Each of the 11 crystals that contain potassium in the table has its elastic constant C33 and volume per atom listed, as calculated with MACE-MPA-0+D3(BJ) in MACE 0.3.16.

```
crystal	structure	C33 (GPa)	volume per atom (Å³)
KLiNb2O6	R3	184	12.67
KLiO2	P6_3/mmc	88	13.23
KScTi2O6	P4/mmm	421	11.35
KGdTeSe	R3m	50	31.76
KSbS2	R-3m	58	25.81
KNbSe3	R3m	53	26.60
K4IrO4	I4/m	88	17.98
KTiCuN2	P-4m2	138	15.64
KLiTaNbO6	R3	206	12.48
K3TaSb2O9	P-3m1	285	12.80
KLiS2	P6_3/mmc	47	22.06
```

There is a tendency for the elastic constant C33 to be lower in crystals whose volume per atom is larger. An exception appears with KNbSe3 (volume per atom 26.60 Å³, elastic constant C33 53 GPa) and KLiS2 (volume per atom 22.06 Å³, elastic constant C33 47 GPa): the crystal with the larger volume per atom, KNbSe3, has the higher elastic constant C33. Averaged over the 6 crystals that contain oxygen, the elastic constant C33 is 212 GPa, against 69 GPa for the rest.